Table of density and mean nearest-neighbour distance for crystals that contain tungsten

For 16 crystals that contain tungsten, we report the density and mean nearest-neighbour distance as obtained from calculations with PET-MAD-S 1.6, run in UPET. The mean atomic mass is included for reference and comes from the formula, not from the calculations.

```
crystal	structure	mean atomic mass (u)	density (g/cm³)	mean nearest-neighbour distance (Å)
K2AgWCl6	Fm-3m	58	3.65	2.678
WSiGe4O8	P2/m	45	5.68	1.905
Ti2RuWO8	Cm	42	5.80	1.878
Ba2ZnWSe6	Fm-3m	100	6.38	2.726
WSO6	R-3	39	6.53	1.674
WO3	Pbcm	58	6.91	1.794
TiWSn4	Fdd2	118	9.21	2.824
WSi2	I4/mmm	80	9.96	2.595
W2Mo5N7	P-6m2	68	11.09	2.162
AlW3Mo2N6	Cm	71	11.96	2.091
ZrHf2W3N6	P3	90	12.88	2.095
W3MoN4	Pmm2	88	14.44	2.170
W2Mo	I4/mmm	155	16.16	2.738
Ta2W2Mo	Fmm2	165	16.44	2.744
W2B	I4/mcm	126	17.04	2.380
AgW3	Cu3Au type	165	17.43	2.811
```

Looking at the mean nearest-neighbour distance and the mean atomic mass side by side, the two tend to increase together: a larger mean nearest-neighbour distance mostly comes with a higher mean atomic mass. Set against ZrHf2W3N6, K2AgWCl6 breaks the pattern: with 2.678 Å its mean nearest-neighbour distance is larger than the 2.095 Å of ZrHf2W3N6, but with 58 u its mean atomic mass is lower than the 90 u of ZrHf2W3N6. The mean nearest-neighbour distance ranges from 1.674 Å for WSO6 up to 2.824 Å for TiWSn4. The mean nearest-neighbour distance hardly separates Ba2ZnWSe6 (2.726 Å) from W2Mo (2.738 Å), while the mean atomic mass does: 100 u against 155 u.